**Computed maximum shift of a host atom and defect formation energy of selected point defects in crystals that contain silicon**

Values of maximum shift of a host atom and defect formation energy were computed with PET-OMAD-S in UPET for 16 point defects in crystals that contain silicon. They are listed below.

```
crystal    crystal structure                                                                                              defect  max. shift of a host atom (Å)  defect formation energy (eV)
Si9GeC4                   Cm                                                           C vacancy (site 4 of 4), cell of 41 atoms                           1.42                          0.22
Si4Ge3Sn                P3m1                                                          Si vacancy (site 4 of 4), cell of 31 atoms                           0.59                          2.54
Si4GeC3                 Pmm2                                                                   Cu interstitial, cell of 33 atoms                           0.56                          3.41
TiNiSi4                 R-3m                                                   Ti-on-Si antisite (7-fold site), cell of 24 atoms                           0.36                          1.51
TiPtSi2                   Pm                                         Si-on-Pt antisite (next to 6 Si and 4 Ti), cell of 32 atoms                           0.31                          1.61
Pt2SiGe               Pmc2_1                                          Pt vacancy (next to 4 Ge, 4 Pt and 2 Si), cell of 31 atoms                           0.26                          1.49
TiNbSi4                 Amm2                                                          Si vacancy (site 1 of 4), cell of 29 atoms                           0.23                          0.45
NbW2Si6                 C222                                                                  Si-on-W antisite, cell of 36 atoms                           0.19                          3.71
TiTa2WSi4               Pmm2                                           Ta vacancy (next to 6 Si, 2 Ta and 4 W), cell of 31 atoms                           0.18                          2.11
Si2GeSn                 Pmm2  Sn-on-Si antisite (next to 2 Si and 2 Sn), +2% biaxial strain in the (001) plane, cell of 32 atoms                           0.18                          0.08
WSi2                  P6_222                                                                        Si vacancy, cell of 26 atoms                           0.16                          1.08
Ti3NbSi4                Pmmm                                                   Si-on-Ti antisite (site 2 of 3), cell of 32 atoms                           0.16                          1.17
HfTiSi4                 F222                                                                 Si-on-Ti antisite, cell of 36 atoms                           0.14                          3.62
LaPt3Si                 P4mm                                                                        Si vacancy, cell of 29 atoms                           0.12                          2.74
Ti4Si3Ge                Cmmm                                   Ge-on-Si antisite (next to 2 Ge, 2 Si and 8 Ti), cell of 32 atoms                           0.06                          0.16
V3Si                   Pm-3n                                                                  Si-on-V antisite, cell of 32 atoms                           0.06                          2.22
```

No clear relation between the defect formation energy and the maximum shift of a host atom can be seen in this table. The 6 crystals that contain germanium have a mean maximum shift of a host atom of 0.51 Å. For the others, the mean is 0.19 Å. Here the defects carry no charge, and the energies are calculated for atoms exchanged with the pure elements.